For 15 point defects in crystals that contain oxygen, the maximum gap near the Fermi level and substitution energy were obtained from PBEsol calculations in the unnamed plane-wave code and are collected in the following table.

| crystal | crystal structure | defect | max. gap near the Fermi level (eV) | substitution energy (eV) |
|---|---|---|---|---|
| MgZn2O3 | I-4m2 | Al-doped, −2.4% biaxial strain in the (001) plane, cell of 30 atoms | 1.3 | -0.446 |
| MgZn5O6 | P3m1 | Ga-doped, cell of 36 atoms | 0.7 | -0.236 |
| ZrTiPb2O6 | P4mm | F-doped, cell of 30 atoms | 2.6 | 0.328 |
| ZnMoO4 | – | Cd-doped, sheet, cell of 36 atoms | 3.0 | 0.730 |
| Mg3Zn2O5 | R-3m | Ga-doped, cell of 40 atoms | 2.1 | 0.900 |
| La2O3 | P-3m1 | Eu-doped, cell of 45 atoms | 3.0 | 1.428 |
| Hf3TiO8 | P-43m | Nb-doped, cell of 48 atoms | 3.4 | 2.339 |
| SrMoO4 | I4_1/a | Ti-doped, cell of 24 atoms | 3.3 | 2.458 |
| Sr2TaAlO6 | Fm-3m | Ga-doped, cell of 40 atoms | 3.7 | 3.223 |
| Ga4CdO7 | C2/c | Ni-doped, cell of 24 atoms | 0.7 | 4.029 |
| GeO2 | P4_2/mnm | Se-doped, cell of 48 atoms | 1.6 | 4.413 |
| WMoO4 | – | Ru-doped, sheet, cell of 36 atoms | 0.4 | 4.765 |
| Mg3ZnO4 | Pm-3m | Cu-doped, cell of 32 atoms | 1.5 | 5.109 |
| AlAgO2 | P6_3/mmc | As-doped, cell of 32 atoms | 0.3 | 6.561 |
| Ti4Bi2O11 | C2/m | In-doped, cell of 34 atoms | 2.5 | 6.781 |

The substitution energy ranges from -0.446 eV for Al-doped MgZn2O3 to 6.781 eV for In-doped Ti4Bi2O11. When the maximum gap near the Fermi level is compared with the substitution energy, no clear pattern emerges. The mean substitution energy amounts to 1.211 eV for the 5 crystals that contain zinc and to 3.632 eV for the others.

Neutral defects are assumed throughout, and the pure elements serve as the reservoir with which atoms are exchanged.